Calculated density of states near the Fermi level, band gap and mean nearest-neighbour distance of sheets that contain indium

The table below lists the density of states near the Fermi level, band gap and mean nearest-neighbour distance of 6 sheets that contain indium, all calculated with rev-vdW-DF2 in VASP 6.6.1.

```json
[
  {"crystal": "In2BiAs", "form": "2 layers", "DOS within 0.2 eV of the Fermi level (states/eV per atom)": 0.258, "band gap (eV)": 0.00, "mean nearest-neighbour distance (Å)": 2.89},
  {"crystal": "MnInPCl", "form": "2 layers", "DOS within 0.2 eV of the Fermi level (states/eV per atom)": 0.604, "band gap (eV)": 0.00, "mean nearest-neighbour distance (Å)": 2.55},
  {"crystal": "In2Te3", "form": "single layer", "DOS within 0.2 eV of the Fermi level (states/eV per atom)": 0.466, "band gap (eV)": 0.00, "mean nearest-neighbour distance (Å)": 2.95},
  {"crystal": "In2GeTe4", "form": "2 layers", "DOS within 0.2 eV of the Fermi level (states/eV per atom)": 0.274, "band gap (eV)": 0.00, "mean nearest-neighbour distance (Å)": 2.92},
  {"crystal": "GaIn2SeS3", "form": "2 layers", "DOS within 0.2 eV of the Fermi level (states/eV per atom)": 0.428, "band gap (eV)": 0.00, "mean nearest-neighbour distance (Å)": 2.48},
  {"crystal": "VInGeC", "form": "4 layers", "DOS within 0.2 eV of the Fermi level (states/eV per atom)": 0.378, "band gap (eV)": 0.00, "mean nearest-neighbour distance (Å)": 2.32}
]
```

Of all the crystals in the table, In2Te3 has the largest mean nearest-neighbour distance, 2.95 Å, and VInGeC the smallest, 2.32 Å. In this table, the density of states near the Fermi level and the mean nearest-neighbour distance show no clear relation to each other.